## Crystals that contain copper and their mean nearest-neighbour distance, phonon-limited resistivity at 300 K, Drude plasma energy and electron mean free path at 300 K

This table collects calculated mean nearest-neighbour distance, phonon-limited resistivity at 300 K, Drude plasma energy and electron mean free path at 300 K for 10 crystals that contain copper, obtained with PBEsol as implemented in the unnamed plane-wave code.

| crystal | structure | mean nearest-neighbour distance (Å) | resistivity from phonons at 300 K (μΩ cm) | Drude plasma energy (eV) | electron mean free path at 300 K (nm) |
|---|---|---|---|---|---|
| CuRh | P3m1 | 2.56 | 11.6 | 5.83 | 7 |
| Cu4AgSn | F-43m | 2.59 | 11.0 | 6.71 | 10 |
| Cu2Pt | cubic Laves | 2.50 | 5.1 | 6.32 | 20 |
| AlCu2 | Cmcm | 2.53 | 4.7 | 7.81 | 19 |
| NiCu2 | I4/mmm | 2.47 | 2.9 | 6.28 | 26 |
| BaCuGe3 | I4mm | 2.67 | 13.3 | 4.88 | 16 |
| InCu2 | cubic Laves | 2.63 | 7.1 | 6.41 | 19 |
| CuSn2 | fluorite | 2.77 | 7.0 | 8.82 | 12 |
| Al3CoCu | P3m1 | 2.41 | 6.6 | 4.72 | 25 |
| AlCu | P3m1 | 2.53 | 8.0 | 6.91 | 15 |

Across the table, phonon-limited resistivity at 300 K and electron mean free path at 300 K tend to move in opposite directions: where the phonon-limited resistivity at 300 K is higher, the electron mean free path at 300 K is mostly shorter. One case against the tendency: BaCuGe3, with a higher phonon-limited resistivity at 300 K than Cu4AgSn (13.3 μΩ cm against 11.0 μΩ cm), has an electron mean free path at 300 K of 16 nm, which is longer than the 10 nm of Cu4AgSn. Al3CoCu and AlCu2 also depart from the tendency. The phonon-limited resistivity at 300 K of Al3CoCu is higher (6.6 μΩ cm versus 4.7 μΩ cm), but its electron mean free path at 300 K of 25 nm is longer than the 19 nm of AlCu2. At 26 nm, the electron mean free path at 300 K of NiCu2 is the longest in the table, while CuRh has the shortest, 7 nm.